The bulk modulus, maximum zone-centre phonon frequency without LO shift and density of 10 crystals that contain silver were calculated with MACE-MPA-0+D3(BJ) in MACE, and the results are collected in the following table.

| crystal | bulk modulus (GPa) | max. phonon at Γ, no LO shift (cm⁻¹) | density (g/cm³) |
|---|---|---|---|
| TaAg3Sb2O9 (P-3m1) | 168.92 | 857.5 | 7.85 |
| LiTa2AgO6 (Cmmm) | 166.08 | 882.5 | 7.95 |
| Cu3AgO2 (R-3m) | 91.03 | 607.2 | 6.57 |
| Li7Ag2N3 (R-3m) | 71.43 | 743.8 | 3.74 |
| AlAgTe2 (P3m1) | 55.60 | 248.9 | 6.15 |
| Ag2HgSiTe4 (I-42m) | 42.40 | 318.2 | 6.37 |
| NaAgCl2 (P4/mmm) | 35.93 | 194.1 | 3.92 |
| GaAgCl4 (C2/m) | 18.53 | 288.4 | 3.72 |
| AgAsBr4 (C2/m) | 16.55 | 220.0 | 4.94 |
| AgIO4 (I-42m) | 15.13 | 746.3 | 5.05 |

A higher density is, for most entries, accompanied by a higher bulk modulus. This does not apply to every pair. AgIO4 has a higher density than Li7Ag2N3 (5.05 g/cm³ and 3.74 g/cm³) and nevertheless a lower bulk modulus (15.13 GPa and 71.43 GPa). The mean bulk modulus is 110.29 GPa for the 4 crystals that contain oxygen and 40.07 GPa for all other crystals in the table. No crystal in the table exceeds the bulk modulus of TaAg3Sb2O9 (168.92 GPa), and none falls below that of AgIO4 (15.13 GPa).